We calculated the bulk modulus, band gap and volume per atom of 8 crystals that contain strontium with GAM, running the calculations in VASP 6.6.1. The table gathers the results.

```
crystal    structure  bulk modulus (GPa)  band gap (eV)  volume per atom (Å³)
SrB2C2        I4/mcm              129.02           0.54                11.958
SrIrAs      P6_3/mmc               70.70           0.00                24.202
SrRhAs      P6_3/mmc               61.09           0.00                24.241
SrCa2S3        P-3m1               52.37           2.70                25.166
Sr2Au2AsP      P-6m2               49.73           0.00                25.380
SrCa2SbN      P4/mmm               45.75           0.00                25.856
SrCa2Se3       P-3m1               41.47           2.26                29.146
SrCa2Te3       P-3m1               31.40           1.76                36.164
```

Of all the crystals listed, SrB2C2 has the highest bulk modulus and SrCa2Te3 the lowest bulk modulus, with 129.02 GPa and 31.40 GPa. Sort the crystals by bulk modulus and then by volume per atom, and the second order is exactly the first one reversed.